## Computed maximum atomic spin moments of crystals of space group P6_3/mmc that contain oxygen

For 14 crystals of space group P6_3/mmc that contain oxygen, the maximum atomic spin moments were calculated with r2SCAN using VASP, and the results are collected in the table. Structural relaxation had been carried out earlier with PBE+U, and the relaxed structures were used as given. The mean atomic mass in the table was not a result of the calculations but followed from the formula of each crystal. The results did not tell us which of these crystals can actually be made, and some of them have so far existed only on paper.

| crystal | mean atomic mass (u) | max. spin moment of an atom (μB) |
|---|---|---|
| Sr3Co2MoO9 | 41.38 | 0.0 |
| Ba3VRu2O9 | 53.94 | 0.0 |
| BaSrV2O6 | 42.28 | 0.7 |
| Sr3V2WO9 | 46.17 | 1.7 |
| VZn4InO7 | 41.48 | 1.9 |
| AlGaCo2O5 | 32.73 | 2.6 |
| AlInCo2O5 | 37.74 | 2.6 |
| Ba3CrIr2O9 | 66.16 | 2.7 |
| Ba3Cr2MoO9 | 50.39 | 2.7 |
| Sr3Ti2MnO9 | 37.17 | 2.8 |
| CrGaHg4O7 | 79.70 | 3.0 |
| Sr3Mn2RuO9 | 41.19 | 3.1 |
| Mg4GaFeO7 | 25.75 | 4.2 |
| MnTlBO3 | 53.02 | 4.6 |

The 4 crystals that contain vanadium had a mean maximum atomic spin moment of 1.1 μB, against 2.8 μB for the remaining crystals. In this table, the maximum atomic spin moment and the mean atomic mass showed no clear relation.